### The density and mean nearest-neighbour distance of crystals of space group P-3m1

For 15 crystals of space group P-3m1, the density and mean nearest-neighbour distance were calculated with MACE-MPA-0 using MACE 0.3.16, and the results are given in the following table.

<table>
<tr><th>crystal</th><th>density (g/cm³)</th><th>mean nearest-neighbour distance (Å)</th></tr>
<tr><td>ZrHfTaO6</td><td>9.3</td><td>2.168</td></tr>
<tr><td>RuMo</td><td>11.0</td><td>2.654</td></tr>
<tr><td>CaCd2P2</td><td>4.7</td><td>2.720</td></tr>
<tr><td>In3Pt2</td><td>11.8</td><td>2.756</td></tr>
<tr><td>AlAuSn2</td><td>8.0</td><td>2.790</td></tr>
<tr><td>CaMg2Bi2</td><td>5.5</td><td>3.024</td></tr>
<tr><td>CaCd2Sb2</td><td>5.7</td><td>2.983</td></tr>
<tr><td>Zr2AlRu3</td><td>8.7</td><td>2.715</td></tr>
<tr><td>Ag3Bi2PS6</td><td>6.3</td><td>2.742</td></tr>
<tr><td>LaScAl2O6</td><td>4.6</td><td>1.945</td></tr>
<tr><td>Al3Pd2</td><td>6.0</td><td>2.532</td></tr>
<tr><td>Ba3ZrRu2O9</td><td>6.7</td><td>2.204</td></tr>
<tr><td>CaCd2As2</td><td>5.5</td><td>2.811</td></tr>
<tr><td>EuCd2Sb2</td><td>6.8</td><td>2.986</td></tr>
<tr><td>ZnFe2HgSb4</td><td>8.4</td><td>2.649</td></tr>
</table>

The density ranged from 4.6 g/cm³ for LaScAl2O6 to 11.8 g/cm³ for In3Pt2. No clear relation between the density and the mean nearest-neighbour distance was apparent in this table.